### Results for sheets that contain indium: mean nearest-neighbour distance, effective electron mass and minimum direct gap

The following table holds results for 6 sheets that contain indium, namely their mean nearest-neighbour distance, effective electron mass and minimum direct gap. These were computed with LDA in SIESTA.

```json
[
  {"crystal": "GaInS2", "form": "single layer", "mean nearest-neighbour distance (Å)": 2.4239, "electron mass (mₑ)": 0.206, "minimum direct gap (eV)": 2.33},
  {"crystal": "GaInSe2", "form": "single layer", "mean nearest-neighbour distance (Å)": 2.5454, "electron mass (mₑ)": 0.149, "minimum direct gap (eV)": 1.74},
  {"crystal": "In4Te2SeS", "form": "2 layers", "mean nearest-neighbour distance (Å)": 2.6502, "electron mass (mₑ)": 0.157, "minimum direct gap (eV)": 1.01},
  {"crystal": "In2SeS", "form": "3 layers", "mean nearest-neighbour distance (Å)": 2.5823, "electron mass (mₑ)": 0.152, "minimum direct gap (eV)": 1.01},
  {"crystal": "BaIn2Te4", "form": "single layer", "mean nearest-neighbour distance (Å)": 3.0283, "electron mass (mₑ)": 0.292, "minimum direct gap (eV)": 0.76},
  {"crystal": "InSnBiTe4", "form": "single layer", "mean nearest-neighbour distance (Å)": 3.0185, "electron mass (mₑ)": 0.243, "minimum direct gap (eV)": 0.63}
]
```

The minimum direct gap mostly runs against the mean nearest-neighbour distance, so that a larger mean nearest-neighbour distance tends to come with a smaller minimum direct gap. InSnBiTe4 and BaIn2Te4 are one counterexample. The mean nearest-neighbour distance of BaIn2Te4 (3.0283 Å) is larger than that of InSnBiTe4 (3.0185 Å), but the minimum direct gap of BaIn2Te4 (0.76 eV) is larger than that of InSnBiTe4 (0.63 eV). Taken together, the 3 crystals in the table that contain tellurium have a mean minimum direct gap of 0.80 eV. For the other crystals, the mean is 1.69 eV.